Lattice parameter a and band gap of crystals of space group Imm2 that contain arsenic from calculation

The table below lists the lattice parameter a and band gap of 8 crystals of space group Imm2 that contain arsenic, all of which were calculated with LDA in CP2K.

```
crystal      a (Å)  band gap (eV)
Ga3In2As5     4.09          0.000
GaIn4Sb4As    4.46          0.000
AlGa2In2As5   4.09          0.196
Ga3In2As3P2   4.02          0.237
Ga3AsP2       3.87          1.257
Ga5AsP4       3.85          1.298
Al2GaAs2P     3.93          1.422
Al4GaAs5      3.98          1.484
```

The calculated lattice parameter a reaches its largest value for GaIn4Sb4As, namely 4.46 Å, and its smallest for Ga5AsP4, namely 3.85 Å. On the whole, the band gap is smaller where the lattice parameter a is larger, even if not every pair of crystals follows this pattern. An exception to the trend appears when Al4GaAs5 is compared with Ga3AsP2. The lattice parameter a of Al4GaAs5, 3.98 Å, is larger than that of Ga3AsP2, 3.87 Å, and still its band gap is larger, 1.484 eV against 1.257 eV. The 4 crystals that contain indium have a mean lattice parameter a of 4.17 Å, while the remaining crystals average 3.91 Å.

Whether every one of these crystals can be made is not something these calculations reveal, and some of them exist only on paper.